Calculated maximum atomic spin moment, maximum gap near the Fermi level and outward shift of the neighbours of point defects in crystals that contain oxygen

Here we summarize r2SCAN calculations in the unnamed code of the maximum atomic spin moment, maximum gap near the Fermi level and outward shift of the neighbours for 7 point defects in crystals that contain oxygen.

| crystal | crystal structure | defect | max. spin moment of an atom (μB) | max. gap near the Fermi level (eV) | mean outward shift of neighbours (Å) |
|---|---|---|---|---|---|
| Ba2CoO4 | Pnma | O vacancy (5-fold site), cell of 27 atoms | 2.9 | 0.8 | 0.223 |
| NaTi2BiO6 | R3 | Ti vacancy (6-fold site), cell of 29 atoms | 0.7 | 0.9 | 0.275 |
| Li2NiO2 | Immm | Li vacancy, cell of 44 atoms | 0.1 | 1.1 | 0.112 |
| ZrHfTi2O8 | Cm | Ti vacancy (site 1 of 2), cell of 35 atoms | 1.2 | 1.8 | 0.094 |
| Al2GaInO6 | R3 | Ga vacancy, cell of 39 atoms | 0.6 | 3.0 | 0.178 |
| K3NbO8 | I-42m | K vacancy (12-fold site), cell of 23 atoms | 0.1 | 3.0 | 0.051 |
| NaLiTaNbO6 | R3 | Nb-on-Na antisite, cell of 40 atoms | 0.9 | 3.3 | -0.152 |

- The outward shift of the neighbours spans from -0.152 Å for the Nb-on-Na antisite in NaLiTaNbO6 to 0.275 Å for the Ti vacancy in NaTi2BiO6.
- The outward shift of the neighbours and the maximum gap near the Fermi level tend to move in opposite directions, so a larger outward shift of the neighbours usually comes with a smaller maximum gap near the Fermi level.
- The trend does not hold for the Ga vacancy in Al2GaInO6 and the Ti vacancy in ZrHfTi2O8. With 0.178 Å against 0.094 Å, the Ga vacancy in Al2GaInO6 has the larger outward shift of the neighbours, and still its maximum gap near the Fermi level, at 3.0 eV, is larger than that of the Ti vacancy in ZrHfTi2O8, at 1.8 eV.